Table of lattice parameter c and c-axis Drude plasma energy for crystals of space group I4/mcm

The following table holds calculated lattice parameter c and c-axis Drude plasma energy for 17 crystals of space group I4/mcm. We run all calculations with r2SCAN in the unnamed code.

```
crystal	c (Å)	c-axis Drude plasma energy (eV)
Al2Cu	4.7733	9.06
Na2Zn	4.9329	6.55
Ta2Co	4.9645	3.57
Ta2Si	5.0443	4.09
Hf2Si	5.1754	4.74
Hf2Ni	5.2308	2.20
Zr2Ni	5.2402	2.60
Hf2Ge	5.2753	5.12
Zr2Si	5.2986	4.69
CoSn2	5.4277	3.84
Zr2Ga	5.4486	5.01
Sc2Co	5.6203	2.30
Na2Au	5.6233	8.20
Zr2Ir	5.7784	3.33
In2Ir	5.8093	5.31
Na2In	5.9576	8.20
Na2Li	6.2738	6.00
```

Across the table, lattice parameter c and c-axis Drude plasma energy vary without a clear pattern between them. Averaging the c-axis Drude plasma energy gives 7.24 eV over the 4 crystals that contain sodium and 4.30 eV over the others.